Below are calculated values of distance to the site's neighbours and maximum atomic spin moment for 10 point defects in crystals that contain silicon. The calculations used PBEsol in VASP.

```json
[
  {"crystal": "TiSiC2", "crystal structure": "P3m1", "defect": "V-doped, cell of 36 atoms", "mean distance to neighbours (Å)": 1.9084, "max. spin moment of an atom (μB)": 0.13},
  {"crystal": "Zr4Co7Si6", "crystal structure": "Im-3m", "defect": "W-doped, cell of 34 atoms", "mean distance to neighbours (Å)": 2.6741, "max. spin moment of an atom (μB)": 0.19},
  {"crystal": "SiO2", "crystal structure": "C2/c", "defect": "H-doped, cell of 24 atoms", "mean distance to neighbours (Å)": 1.7199, "max. spin moment of an atom (μB)": 0.20},
  {"crystal": "MgSiO3", "crystal structure": "C2/m", "defect": "16.7% Sb", "mean distance to neighbours (Å)": 2.3455, "max. spin moment of an atom (μB)": 0.25},
  {"crystal": "ZrHfSi2O8", "crystal structure": "I-4m2", "defect": "Bi-doped, cell of 36 atoms", "mean distance to neighbours (Å)": 2.0540, "max. spin moment of an atom (μB)": 0.25},
  {"crystal": "TiSi5N8", "crystal structure": "Pm", "defect": "O-doped, cell of 28 atoms", "mean distance to neighbours (Å)": 1.8206, "max. spin moment of an atom (μB)": 0.43},
  {"crystal": "SnSiO4", "crystal structure": "P-42_1m", "defect": "6.25% N", "mean distance to neighbours (Å)": 2.0647, "max. spin moment of an atom (μB)": 0.47},
  {"crystal": "Co3NiSi8", "crystal structure": "Pm-3m", "defect": "Mn-doped, cell of 24 atoms", "mean distance to neighbours (Å)": 2.3125, "max. spin moment of an atom (μB)": 0.47},
  {"crystal": "CsFe2SiAs", "crystal structure": "I4mm", "defect": "K-doped, cell of 25 atoms", "mean distance to neighbours (Å)": 3.5667, "max. spin moment of an atom (μB)": 1.39},
  {"crystal": "MoSiC2", "crystal structure": "P-4m2", "defect": "25% Cr", "mean distance to neighbours (Å)": 1.9918, "max. spin moment of an atom (μB)": 2.17}
]
```

No clear link between maximum atomic spin moment and distance to the site's neighbours appears here. The distance to the site's neighbours is largest for K-doped CsFe2SiAs, with 3.5667 Å. It is smallest for H-doped SiO2, with 1.7199 Å.